Here I collect 20 films with (111) faces together with their surface energy and mean nearest-neighbour distance. All values come from my own MEAM calculations in LAMMPS 22 Jul 2025.

```
crystal     crystal structure    film  surface energy (J/m²)  mean nearest-neighbour distance (Å)
NiCu2(111)           fluorite   9.3 Å                  0.942                               2.3311
Fe(111)                   bcc   4.1 Å                  2.632                               2.3700
Ti2Ni(111)       antifluorite  13.5 Å                  2.412                               2.4247
FeNi3(111)         Cu3Au type   4.1 Å                  1.916                               2.4519
Ni(111)                   fcc  10.2 Å                  1.599                               2.4709
AlNi3(111)         Cu3Au type   8.1 Å                  1.651                               2.4814
NiCu3(111)         Cu3Au type   8.2 Å                  1.237                               2.4900
Al2Pt(111)       antifluorite   6.8 Å                  0.524                               2.5256
Ni3Pd(111)         Cu3Au type   8.4 Å                  1.497                               2.5292
Ni3Pt(111)         Cu3Au type   6.3 Å                  1.613                               2.5299
AlFe3(111)         Cu3Au type  10.4 Å                  1.872                               2.5453
Cu3Pt(111)         Cu3Au type   8.5 Å                  1.373                               2.5601
W(111)                    bcc  10.9 Å                  4.006                               2.6370
VPt3(111)          Cu3Au type   9.0 Å                  2.060                               2.6747
CoPt3(111)         Cu3Au type  11.1 Å                  1.856                               2.6768
FePd3(111)         Cu3Au type   6.7 Å                  1.778                               2.6981
Ir(111)                   fcc  13.3 Å                  2.837                               2.7152
Pd(111)                   fcc   6.7 Å                  1.434                               2.7376
Ag(111)                   fcc   4.8 Å                  0.824                               2.7972
Zr(111)                   fcc  12.9 Å                  2.064                               3.2048
```

At one end of the range in mean nearest-neighbour distance stands Zr(111) with 3.2048 Å, at the other NiCu2(111) with 2.3311 Å. A plot of mean nearest-neighbour distance against surface energy for these crystals would show no clear trend.